Calculated mean nearest-neighbour distance, density, density of states near the Fermi level and formation energy for crystals that contain sulfur

Let's start with the table. It has 15 crystals that contain sulfur, and the mean nearest-neighbour distance, density, density of states near the Fermi level and formation energy for each come from calculations with r2SCAN+D3(BJ) in VASP.

| crystal | structure | mean nearest-neighbour distance (Å) | density (g/cm³) | DOS within 0.2 eV of the Fermi level (states/eV per atom) | formation energy (eV/atom) |
|---|---|---|---|---|---|
| Nb2TeSe2S | P3m1 | 2.588 | 6.16 | 1.0 | -0.921 |
| ReTeS | P6_3mc | 2.494 | 9.28 | 0.8 | -0.084 |
| TaSeS | R3m | 2.508 | 7.82 | 0.8 | -1.091 |
| NbPtSe2S2 | P-6m2 | 2.507 | 7.06 | 0.7 | -0.602 |
| NaGaS2 | P-6m2 | 2.451 | 2.68 | 0.6 | -0.342 |
| NbWTe2S2 | Cm | 2.525 | 7.52 | 0.6 | -0.675 |
| GaHgSeS | R3m | 2.490 | 6.65 | 0.5 | -0.220 |
| ZrMoS4 | Cm | 2.447 | 4.43 | 0.5 | -1.225 |
| BeCu3S4 | P-43m | 2.135 | 4.20 | 0.5 | -0.519 |
| TaS2 | R-3m | 2.465 | 6.94 | 0.5 | -1.241 |
| Ta2MoSe4S2 | P3m1 | 2.531 | 7.27 | 0.5 | -0.908 |
| TiWS4 | Cm | 2.402 | 5.43 | 0.5 | -1.127 |
| HfTaTe2S2 | P2/m | 2.594 | 7.62 | 0.4 | -1.104 |
| NbPtS4 | P-3m1 | 2.430 | 5.98 | 0.4 | -0.861 |
| ReSnSe2S2 | P3m1 | 2.549 | 6.78 | 0.4 | -0.162 |

For mean nearest-neighbour distance, the two ends are HfTaTe2S2 at 2.594 Å and BeCu3S4 at 2.135 Å. A crystal with a larger mean nearest-neighbour distance here usually also has a higher density, though it isn't a strict rule.

Against the trend, Nb2TeSe2S has a larger mean nearest-neighbour distance than ReTeS, 2.588 Å against 2.494 Å, and a density that is lower, 6.16 g/cm³ against 9.28 g/cm³. If you look at NaGaS2 and TaS2, the mean nearest-neighbour distance is close, 2.451 Å versus 2.465 Å, but the density is 2.68 g/cm³ versus 6.94 g/cm³, which is a clear difference.